For 17 crystals of space group P3m1, the mean nearest-neighbour distance and density were calculated with PET-MAD-S 1.6. The calculations were run in UPET, and the results are collected in the table below. The mean atomic mass is determined by the formula and does not depend on the calculations.

```
crystal	mean atomic mass (u)	mean nearest-neighbour distance (Å)	density (g/cm³)
Si2SnPb5	151.36	2.72	7.2
Zn2CdTe3	104.33	2.67	5.7
Zn3Cd3Te5Se	104.20	2.68	5.6
MgCd3TeSe3	90.76	2.65	5.0
Mg3HgTe3S	86.05	2.67	4.6
Ge5Sn	80.31	2.49	5.3
Si2Ge3Sn3	78.77	2.54	4.9
In2BAs3	77.54	2.36	5.5
TaNbVN3	61.14	2.16	10.0
CuAgCl2	60.58	2.36	4.5
ZrTiTaN3	60.34	2.18	9.3
Si3Ge5	55.93	2.40	4.3
Mg6SeS5	32.09	2.46	2.3
Si9GeC2	29.12	2.14	2.8
ScAl2N3	23.49	1.92	3.3
Si7C5	21.39	1.85	3.1
ScAlB2N4	18.70	1.67	3.4
```

The density ranges from 2.3 g/cm³ for Mg6SeS5 to 10.0 g/cm³ for TaNbVN3. Where the mean atomic mass is higher, the density is mostly higher too. The tendency does not hold for MgCd3TeSe3 and ZrTiTaN3: MgCd3TeSe3 has the higher mean atomic mass, 90.76 u against 60.34 u, but a lower density, 5.0 g/cm³ against 9.3 g/cm³. Density is the mean atomic mass divided by the volume per atom. The atoms of MgCd3TeSe3 are heavier than those of ZrTiTaN3. They also take up more room, with 29.900 Å³ against 10.777 Å³. The gain in volume is larger than the gain in mass, so MgCd3TeSe3 is the less dense of the two. The calculations leave open whether all of these crystals can be made. Some exist only on paper.